Calculations with PBEsol in GPAW 26.7.0 supplied the formation energy, density, band gap and mean nearest-neighbour distance shown for the 12 crystals that contain magnesium in this table.

```
crystal	structure	formation energy (eV/atom)	density (g/cm³)	band gap (eV)	mean nearest-neighbour distance (Å)
MgAl2	cubic Laves	-0.005	2.338	0.00	2.854
MgZn2	P6_3/mmc	-0.138	5.409	0.00	2.683
Mg4In2SbAs	P4/mmm	-0.152	4.962	0.00	3.052
MgCo2Si	Heusler	-0.345	6.276	0.00	2.446
MgTe	P6_3mc	-0.820	3.784	2.38	2.786
MgZn2CdS4	Cm	-0.914	3.848	1.90	2.363
Mg2SeS	P6_3mc	-1.311	2.728	2.65	2.480
BaMgSe2	R-3m	-1.559	4.876	1.59	2.927
MgSn3O4	P2_1/m	-1.602	6.041	0.37	2.104
Mg3CdO4	Amm2	-2.194	3.831	1.71	1.992
MgScNO	P4/mmm	-2.353	3.937	0.78	2.177
Mg2SiO4	spinel	-2.804	3.519	4.97	1.791
```

- Of the crystals in the table, MgAl2 has the highest formation energy, at −0.005 eV/atom, and Mg2SiO4 has the lowest, at −2.804 eV/atom.
- As a rule, though with exceptions, a crystal whose formation energy is higher also has a larger mean nearest-neighbour distance.
- Not every pair follows it, however. For MgCo2Si the formation energy is −0.345 eV/atom and for BaMgSe2 it is −1.559 eV/atom, so MgCo2Si has the higher formation energy, but its mean nearest-neighbour distance of 2.446 Å is smaller than the 2.927 Å found for BaMgSe2.